Computed defect formation energy and maximum shift of a host atom, hydrogen interstitials

For each of 6 hydrogen interstitials, the defect formation energy and maximum shift of a host atom were calculated with PBE using VASP and are given in the table below.

| crystal | crystal structure | defect | defect formation energy (eV) | max. shift of a host atom (Å) |
|---|---|---|---|---|
| Ti5SiN8 | I-4 | H interstitial, cell of 29 atoms | 0.2 | 0.116 |
| AlN | wurtzite | H interstitial, cell of 37 atoms | 2.8 | 0.039 |
| RuMoP | P-62m | H interstitial, cell of 28 atoms | 0.6 | 0.136 |
| MgZn3Te4 | P-43m | H interstitial, cell of 33 atoms | 1.7 | 0.582 |
| MoSiC2 | P6_3mc | H interstitial, cell of 33 atoms | 0.1 | 0.054 |
| Al | fcc | H interstitial, cell of 28 atoms | 0.8 | 0.104 |

The maximum shift of a host atom is largest for the H interstitial in MgZn3Te4, at 0.582 Å, and smallest for the H interstitial in AlN, at 0.039 Å. Sorting by maximum shift of a host atom gives no clear ordering of the defect formation energy. Defect energies are for neutral defects, with atoms exchanged with the pure elements.